Films with (010) faces, surface energy and ionisation energy

For 10 films with (010) faces, surface energy and ionisation energy were calculated with PBEsol in VASP 6.6.1, and the table gives the results.

```
crystal,crystal structure,film,surface energy (J/m²),ionisation energy (eV)
MgPbS2(010),Pmmn,11.4 Å,0.17,4.54
AlGa2SbAs2(010),Imm2,4.1 Å,0.54,4.97
Ge4SnTe5(010),Cm,4.2 Å,0.28,4.40
NaHO(010),P2_1/m,5.1 Å,0.50,4.23
PbCl2(010),Pnma,4.5 Å,0.09,7.16
ZrO2(010),Pnma,6.8 Å,1.52,5.77
GeSnO4(010),P2_1/c,9.3 Å,1.13,8.09
Li2MnO2F(010),Cc,8.7 Å,1.18,3.98
GaAlN2(010),Cm,7.9 Å,2.15,5.79
Al2GaBSb2As2(010),Cm,8.0 Å,0.63,5.11
```

The table shows no clear tendency connecting ionisation energy with surface energy.